The following table contains the Poisson's ratio and estimated Vickers hardness of 12 crystals that contain nitrogen. All values are calculated, using PBE in VASP.

| crystal | Poisson's ratio | estimated Vickers hardness (GPa) |
|---|---|---|
| In4AsN3 (P-43m) | 0.3209 | 5.7 |
| InAlN2 (R3m) | 0.2874 | 11.3 |
| Si3N4 (P6_3/m) | 0.2806 | 18.2 |
| Sn3N4 (I-43d) | 0.2725 | 6.6 |
| Al3As2N (I-4m2) | 0.2724 | 7.2 |
| Ga3InN4 (P-43m) | 0.2685 | 12.8 |
| SiGe5N8 (I-4) | 0.2655 | 16.2 |
| Ga2PN (P-4m2) | 0.2512 | 9.8 |
| GaAl3N4 (P-43m) | 0.2451 | 17.4 |
| GaAlN2 (Pmn2_1) | 0.2450 | 17.0 |
| AlB3N4 (P-43m) | 0.1897 | 36.1 |
| B4PN3 (P-43m) | 0.1419 | 39.4 |

In4AsN3 shows the highest Poisson's ratio, 0.3209, whereas B4PN3 shows the lowest, 0.1419. On the whole, the estimated Vickers hardness is lower where the Poisson's ratio is higher, though the tendency is not strict. The tendency does not hold for Si3N4 and Ga2PN. Although the Poisson's ratio of Si3N4 is higher (0.2806, compared with 0.2512), its estimated Vickers hardness of 18.2 GPa is higher than the 9.8 GPa of Ga2PN.